Calculated shear modulus, elastic constant C11 and elastic constant C12 for crystals of space group P4/mmm

The table below lists the shear modulus, elastic constant C11 and elastic constant C12 of 14 crystals of space group P4/mmm, all calculated with PBEsol in the unnamed plane-wave code.

\begin{tabular}{lrrr}
\hline
crystal & shear modulus (GPa) & C11 (GPa) & C12 (GPa) \\
\hline
ZrNbMo2N4 & 88.2 & 465.72 & 366 \\
KNaTa2O6 & 120.2 & 460.99 & 78 \\
Ta5Mo3 & 65.6 & 376.36 & 166 \\
Ba2ZrNbO6 & 95.8 & 344.06 & 88 \\
MgFeO2 & 58.1 & 343.15 & 144 \\
CaTi2SnO6 & 101.1 & 342.76 & 115 \\
Ba2ScTaO6 & 100.5 & 333.17 & 89 \\
TiAlPt2 & 81.1 & 300.83 & 141 \\
Al4Ni3Ru & 97.2 & 273.44 & 135 \\
MgZr2Ti & 36.9 & 153.23 & 34 \\
Cd2SeS & 34.5 & 119.98 & 62 \\
AuPdSn4 & 8.6 & 97.85 & 87 \\
LaMg7 & 23.4 & 76.22 & 8 \\
InCuSn2 & 6.6 & 67.87 & 64 \\
\hline
\end{tabular}

A quick scan shows that the shear modulus ranges from 6.6 GPa for InCuSn2 up to 120.2 GPa for KNaTa2O6. Next, compare elastic constant C11 and shear modulus. In this table, a higher elastic constant C11 usually goes along with a higher shear modulus. Looking closely, ZrNbMo2N4 and CaTi2SnO6 do not fit the pattern. The elastic constant C11 is 465.72 GPa for ZrNbMo2N4 and 342.76 GPa for CaTi2SnO6, while the shear modulus is 88.2 GPa for ZrNbMo2N4 and 101.1 GPa for CaTi2SnO6, so the shear modulus of ZrNbMo2N4 is lower. A second exception appears when we compare Ta5Mo3 with Ba2ScTaO6. Of the two, Ta5Mo3 has the higher elastic constant C11 (376.36 GPa against 333.17 GPa), yet its shear modulus is lower than that of Ba2ScTaO6 (65.6 GPa against 100.5 GPa). The 5 crystals that contain oxygen have a mean shear modulus of 95.1 GPa. For the others, the mean is 49.1 GPa.